Calculated values only: effective hole mass and minimum optical phonon frequency of 11 crystals of three elements, obtained with Quantum ESPRESSO at the PBEsol level.

```
crystal                     hole mass (mₑ)  min. optical phonon at Γ (cm⁻¹)
SrMgO4 (I422)                        1.393                             -126
RbPbBr3 (cubic perovskite)           0.131                              -34
Ag3Cl2F (I4/mmm)                     0.711                               16
Cs2BrCl (Heusler)                    1.151                               59
BaCa2Sb2 (P-3m1)                     0.494                               72
YPO4 (I4_1/amd)                      2.781                              110
HfSnO4 (Cmmm)                        1.714                              119
Na2HCl (R-3m)                        2.046                              129
GePbC2 (P-4m2)                       0.124                              134
Sc2AlN3 (Immm)                       0.400                              135
HfPtGe (half-Heusler)                0.317                              173
```

At 173 cm⁻¹, the minimum optical phonon frequency of HfPtGe is the highest in the set, while SrMgO4 sits at the bottom with -126 cm⁻¹. The effective hole mass and the minimum optical phonon frequency do not follow each other in any clear way here. Phonon table: frequencies listed as negative are imaginary. An imaginary frequency shows that this form of the structure is not stable.